The table below lists the bulk modulus, mean nearest-neighbour distance and longitudinal speed of sound of 7 crystals that contain sulfur, as calculated with Stillinger-Weber in LAMMPS.

<table>
<tr><th>crystal</th><th>bulk modulus (GPa)</th><th>mean nearest-neighbour distance (Å)</th><th>longitudinal speed of sound (km/s)</th></tr>
<tr><td>Cd3HgTe3S (Imm2)</td><td>46.6</td><td>2.656</td><td>3.455</td></tr>
<tr><td>Cd5TeSe3S (Pm)</td><td>52.1</td><td>2.605</td><td>4.026</td></tr>
<tr><td>Cd5HgSeS5 (P31m)</td><td>60.5</td><td>2.534</td><td>4.470</td></tr>
<tr><td>Hg5Se2S3 (R3m)</td><td>61.2</td><td>2.559</td><td>3.371</td></tr>
<tr><td>Hg6SeS5 (P3m1)</td><td>65.4</td><td>2.542</td><td>3.513</td></tr>
<tr><td>Zn8Cd2Te5Se4S (Pm)</td><td>66.6</td><td>2.505</td><td>4.359</td></tr>
<tr><td>Zn3CdHg2S6 (P1)</td><td>70.5</td><td>2.394</td><td>4.309</td></tr>
</table>

A higher longitudinal speed of sound is usually accompanied by a smaller mean nearest-neighbour distance in this table. An exception is Cd5HgSeS5 compared with Zn3CdHg2S6. Its longitudinal speed of sound is higher: 4.470 km/s versus 4.309 km/s. Its mean nearest-neighbour distance is larger: 2.534 Å versus 2.394 Å. The extremes of the longitudinal speed of sound in this set are Cd5HgSeS5, at 4.470 km/s, and Hg5Se2S3, at 3.371 km/s, the former being the highest and the latter the lowest.